Results for crystals that contain copper: Drude plasma energy, Fermi velocity and density of states near the Fermi level

We calculated Drude plasma energy, Fermi velocity and density of states near the Fermi level for 6 crystals that contain copper with LDA in VASP 6.6.1, and the results are collected in the table below. All structures used here come from an earlier relaxation with PBEsol.

```
crystal,structure,Drude plasma energy (eV),mean Fermi velocity (×10⁵ m/s),DOS within 0.2 eV of the Fermi level (states/eV per atom)
Cu2Ag,Immm,8.6,10.75,0.273
CuAu,P4/mmm,8.3,10.89,0.302
CuMo,P4/mmm,7.7,5.83,0.679
CuIr,P4/mmm,7.5,3.51,1.491
CuRu,WC type,7.3,3.73,1.225
Cu2Ru,Immm,6.3,3.66,1.028
```

For Drude plasma energy, the range runs from 6.3 eV for Cu2Ru up to 8.6 eV for Cu2Ag. Sorting by Drude plasma energy mostly sorts by Fermi velocity as well: crystals with a higher Drude plasma energy generally show a higher Fermi velocity. Cu2Ag goes against this: its Drude plasma energy is higher than that of CuAu (8.6 eV against 8.3 eV), yet its Fermi velocity is lower (10.75 ×10⁵ m/s against 10.89 ×10⁵ m/s).